I calculated the ionisation energy, electron affinity and minimum direct gap of 9 films that contain oxygen with BLYP, using SIESTA, and collected the results in the table below. The geometries were relaxed with r2SCAN in a separate step before I ran these calculations.

\begin{tabular}{lrrrrr}
\hline
crystal & crystal structure & film & ionisation energy (eV) & electron affinity (eV) & minimum direct gap (eV) \\
\hline
TiO2(010) & Pbca & 4.6 Å & 7.80 & 4.446 & 3.41 \\
LuVO4(110) & I4\_1/amd & 5.0 Å & 7.23 & 4.169 & 3.06 \\
TaInO4(001) & P2/c & 10.3 Å & 6.40 & 3.723 & 2.68 \\
Au2O3(010) & Fdd2 & 6.4 Å & 6.34 & 6.154 & 0.22 \\
In2O3(010) & Pbcn & 11.0 Å & 6.05 & 5.729 & 0.33 \\
NaNO2(010) & Imm2 & 8.1 Å & 5.85 & 4.044 & 1.84 \\
NaNbO3(11-20) & R3c & 5.5 Å & 5.40 & 2.095 & 3.36 \\
LaClO(100) & P4/nmm & 12.4 Å & 5.36 & 1.211 & 4.32 \\
Ta2O5(010) & Cmmm & 13.0 Å & 5.13 & 4.227 & 1.97 \\
\hline
\end{tabular}

On the whole, a larger minimum direct gap goes with a smaller electron affinity in this table. Compare TiO2(010) with TaInO4(001). With 3.41 eV against 2.68 eV, TiO2(010) has a larger minimum direct gap, yet its electron affinity of 4.446 eV is larger than the 3.723 eV of TaInO4(001). In this table LaClO(100) reaches the largest minimum direct gap, 4.32 eV, while Au2O3(010) has the smallest minimum direct gap, 0.22 eV.